Below are calculated defect formation energy and density of states near the Fermi level for 15 point defects in crystals that contain hafnium. Method: PBE, program: unnamed code.

| crystal | crystal structure | defect | defect formation energy (eV) | DOS within 0.4 eV of the Fermi level (states/eV per atom) |
|---|---|---|---|---|
| Hf2Pd | antifluorite | O interstitial, cell of 25 atoms | -3.021 | 1.24 |
| HfFe2 | cubic Laves | Hf-on-Fe antisite, cell of 24 atoms | 0.855 | 0.84 |
| Zr3HfIn6Au6 | I-42m | Zr interstitial, cell of 33 atoms | 1.074 | 0.58 |
| HfCoNiSi2 | I-4m2 | Si-on-Ni antisite, cell of 25 atoms | 1.423 | 0.56 |
| Hf8C5 | R-3m | C vacancy (site 3 of 3), cell of 25 atoms | 2.192 | 0.47 |
| Hf4CN2 | I-4m2 | Hf vacancy (5-fold site), cell of 34 atoms | 4.210 | 0.45 |
| ZrHfTiN3 | Imm2 | N vacancy (site 1 of 3), cell of 29 atoms | 3.000 | 0.42 |
| HfSi | Pnma | Si vacancy, cell of 31 atoms | 0.902 | 0.41 |
| HfAl2 | P6_3/mmc | B interstitial, cell of 37 atoms | 2.181 | 0.37 |
| Hf2Ta3Nb3C8 | Cm | Hf-on-Nb antisite (site 1 of 3), cell of 32 atoms | -0.753 | 0.30 |
| Hf4CN3 | Pm-3m | N-on-C antisite, cell of 32 atoms | -1.086 | 0.29 |
| ZrHf2CN2 | P3m1 | Hf-on-Zr antisite, cell of 24 atoms | 0.033 | 0.29 |
| Zr4HfC2N3 | Cm | Zr interstitial, cell of 31 atoms | 10.590 | 0.28 |
| ZrHfBe10 | P6/mmm | Hf-on-Be antisite (site 2 of 3), cell of 36 atoms | 4.150 | 0.28 |
| Hf3NbC4 | R-3m | Nb-on-Hf antisite (site 1 of 2), cell of 32 atoms | 0.727 | 0.24 |

The highest defect formation energy belongs to the Zr interstitial in Zr4HfC2N3 (10.590 eV), the lowest to the O interstitial in Hf2Pd (-3.021 eV). Density of states near the Fermi level and defect formation energy show no clear connection in this set of crystals. The 5 crystals that contain zirconium have a mean defect formation energy of 3.769 eV, the others one of 0.763 eV. These are neutral defects, and the energies assume atoms are taken from or returned to the pure elements.